**Results for crystals of space group P3m1 that contain selenium: effective hole mass and minimum direct gap**

For 10 crystals of space group P3m1 that contain selenium, the effective hole mass and minimum direct gap were calculated with rev-vdW-DF2, using Quantum ESPRESSO, and are collected in the table below. The mean atomic mass is simply worked out from the formula, not obtained from the calculations.

```
crystal	hole mass (mₑ)	minimum direct gap (eV)	mean atomic mass (u)
HgPbSe2	0.564	0.59	141.4
SnPbSeS	0.210	0.71	109.2
Sn2SeS3	0.555	0.97	68.8
Sn3Se2S4	0.648	0.99	71.4
CdPbSe2	0.735	1.06	119.4
W4Se7S	1.068	1.08	110.0
HfSn2SeS5	0.556	1.13	72.8
W3MoSe7S	1.045	1.16	102.7
PtSn2SeS5	1.566	1.18	74.6
MgPbSe2	0.821	1.39	97.4
```

On the whole, the minimum direct gap and the effective hole mass rise together: where the minimum direct gap is larger, the effective hole mass is mostly larger too. Not every pair follows the tendency. Sn2SeS3 has the larger minimum direct gap (0.97 eV, compared with 0.59 eV for HgPbSe2), yet its effective hole mass is smaller (0.555 mₑ, compared with 0.564 mₑ). The comparison of HfSn2SeS5 with Sn3Se2S4 shows the same kind of departure. Although HfSn2SeS5 has a larger minimum direct gap than Sn3Se2S4 (1.13 eV versus 0.99 eV), its effective hole mass is smaller, 0.556 mₑ as opposed to 0.648 mₑ. The largest effective hole mass belongs to PtSn2SeS5, at 1.566 mₑ. The smallest effective hole mass belongs to SnPbSeS, at 0.210 mₑ. A mean effective hole mass of 0.583 mₑ is found for the 4 crystals that contain lead, against 0.906 mₑ for the remaining ones.